Calculated with WC in Quantum ESPRESSO 7.5, the density of states near the Fermi level and work function of 11 films that contain titanium are listed here. All calculations use structures relaxed with r2SCAN.

| crystal | crystal structure | film | DOS within 0.2 eV of the Fermi level (states/eV per atom) | work function (eV) |
|---|---|---|---|---|
| Ti2Mo3(100) | C2/m | 12.7 Å | 1.160 | 3.49 |
| TiVCN(110) | P4/mmm | 10.4 Å | 0.586 | 3.79 |
| TiAlNi2(110) | Heusler | 8.2 Å | 0.722 | 4.29 |
| TiAl2(001) | I4_1/amd | 6.0 Å | 0.433 | 4.30 |
| TiSb2(101) | I4/mcm | 10.8 Å | 0.660 | 4.31 |
| TiMoSi2(100) | Pmn2_1 | 7.9 Å | 0.731 | 4.38 |
| TiCoSiGe(100) | Pmn2_1 | 5.7 Å | 0.792 | 4.49 |
| TiGe2(010) | Fddd | 10.7 Å | 0.523 | 4.62 |
| TiC(001) | rock salt | 10.7 Å | 0.158 | 4.65 |
| TiMo(010) | Cmmm | 9.3 Å | 1.194 | 4.66 |
| TiAu4(110) | I4/m | 13.7 Å | 0.546 | 5.10 |

TiAu4(110) has the largest work function in the table, 5.10 eV. The smallest belongs to Ti2Mo3(100), with 3.49 eV. The table shows no clear tendency connecting density of states near the Fermi level with work function.